We look at 11 crystals of space group P-4. The table gives their mean nearest-neighbour distance and effective hole mass. The values were calculated in GPAW with PBEsol. The mean atomic mass is not a calculated result. It follows from the formula.

```
crystal,mean nearest-neighbour distance (Å),hole mass (mₑ),mean atomic mass (u)
ZnHgSiSe2S2,2.2929,0.58,73.73
NaLi3Ga4S8,2.3502,0.60,36.20
MgCdSi2As2P2,2.3665,0.27,50.58
Na3LiGa4S8,2.3900,0.63,38.21
Ge3SnSe8,2.3902,0.37,80.70
Na6AsPS8,2.3947,0.97,31.27
Ti3SnSe8,2.4030,1.22,74.51
MgGeAsP,2.4241,0.21,50.71
AlGa8InAs10,2.4699,0.07,72.44
Hf3SnSe8,2.5143,1.36,107.16
Na6AsPSe8,2.5413,0.74,54.73
```

Is the effective hole mass related to the mean nearest-neighbour distance here? The table shows no clear link. Take the 3 crystals that contain tin. Their effective hole mass is 0.98 mₑ on average. The remaining crystals average 0.51 mₑ.